Crystals that contain boron: elastic constant C11, bulk modulus and shear modulus

This table presents the elastic constant C11, bulk modulus and shear modulus of 14 crystals that contain boron. The values were computed with MACE-MPA-0 using MACE.

```
crystal	C11 (GPa)	bulk modulus (GPa)	shear modulus (GPa)
HfTaB2 (P4/mmm)	392.81	222	139.02
FeMoB (P-62m)	397.29	262	122.67
MnBC (P-6m2)	547.66	235	119.83
InB3N4 (P-43m)	369.27	229	99.16
CaHfB4C4 (P4/m)	566.67	212	97.21
Co21Ni2B6 (Fm-3m)	346.28	228	96.93
Co21Pt2B6 (Fm-3m)	357.40	244	92.52
LaPbB12 (P4/mmm)	372.14	184	91.86
PrB6 (Pm-3m)	402.30	198	88.99
Zn2Fe6BN (P4/mmm)	336.19	194	81.70
LaB5P (P4mm)	372.29	174	68.33
Al4B4As3P5 (P3m1)	133.46	96	39.90
AlGaBP3 (P3m1)	139.69	92	38.01
GaCu2BS4 (I-42m)	116.32	89	34.99
```

Among the crystals in the table, CaHfB4C4 has the highest elastic constant C11, at 566.67 GPa, while GaCu2BS4 has the lowest, at 116.32 GPa. A higher shear modulus is usually accompanied by a higher elastic constant C11 in this table. Not every crystal fits. InB3N4 has a higher shear modulus than PrB6 (99.16 GPa against 88.99 GPa), but a lower elastic constant C11 (369.27 GPa against 402.30 GPa). For CaHfB4C4 the shear modulus is 97.21 GPa and for Co21Ni2B6 it is 96.93 GPa, nearly the same value, but the elastic constant C11 is 566.67 GPa for the former and 346.28 GPa for the latter. A mean elastic constant C11 of 215.15 GPa is found for the 3 entries that contain phosphorus, against 382.21 GPa for the rest of the table.